Calculated minimum direct gap and effective electron mass of crystals of three elements

The table lists minimum direct gap and effective electron mass for 9 crystals of three elements, calculated with LAK in VASP.

| crystal | minimum direct gap (eV) | electron mass (mₑ) |
|---|---|---|
| GePbC2 (P-4m2) | 0.374 | 0.045 |
| YAlN2 (P4/mmm) | 0.922 | 0.127 |
| AlAuS2 (P-3m1) | 1.535 | 0.165 |
| Sc2Sn2O7 (C2/m) | 3.674 | 0.469 |
| SnSiO4 (I-4) | 4.165 | 0.537 |
| K3SbS4 (I-43m) | 2.925 | 0.602 |
| ZnGe2O3 (C2/m) | 2.693 | 0.885 |
| MoPb2O5 (C2/m) | 3.356 | 1.106 |
| ThCs2F6 (P-62m) | 6.881 | 1.222 |

A larger effective electron mass generally goes with a larger minimum direct gap here, though not in every case. Not every pair fits. Although the effective electron mass of ZnGe2O3 is larger than that of Sc2Sn2O7 (0.885 mₑ, 0.469 mₑ), its minimum direct gap, 2.693 eV, is smaller than the 3.674 eV of Sc2Sn2O7. ThCs2F6 has the largest minimum direct gap in the table (6.881 eV), and GePbC2 has the smallest minimum direct gap (0.374 eV).